### Band gaps of crystals with the cubic perovskite structure that contain oxygen

Using FLEUR with WC, the band gaps were calculated for 19 crystals with the cubic perovskite structure that contain oxygen. The table below shows what came out. The atomic positions and cell shapes come from an earlier relaxation with PBEsol. The mean atomic mass in the table comes from the formula of each crystal, not from the calculations.

```
crystal,band gap (eV),mean atomic mass (u)
BaTaO3,0.00,73.26
LaNiO3,0.00,49.12
SrRuO3,0.00,47.34
SrNbO3,0.00,45.70
PbGeO3,0.00,65.57
RuPbO3,0.00,71.25
SrVO3,0.00,37.31
MgSnO3,1.01,38.20
PbTiO3,1.58,60.61
SiPbO3,1.58,56.66
CaTiO3,1.88,27.19
TiGeO3,2.02,33.70
PbZrO3,2.35,69.28
HfPbO3,2.37,86.74
LaScO3,2.78,46.37
BaZrO3,3.18,55.31
SrZrO3,3.31,45.37
LaAlO3,3.44,42.78
SrHfO3,3.74,62.82
```

Sorting the crystals by band gap does not bring any order into the mean atomic mass. In this table, the two properties are not clearly related. If we pick out the 3 crystals that contain zirconium, their mean band gap comes to 2.95 eV. The others have a mean band gap of 1.27 eV.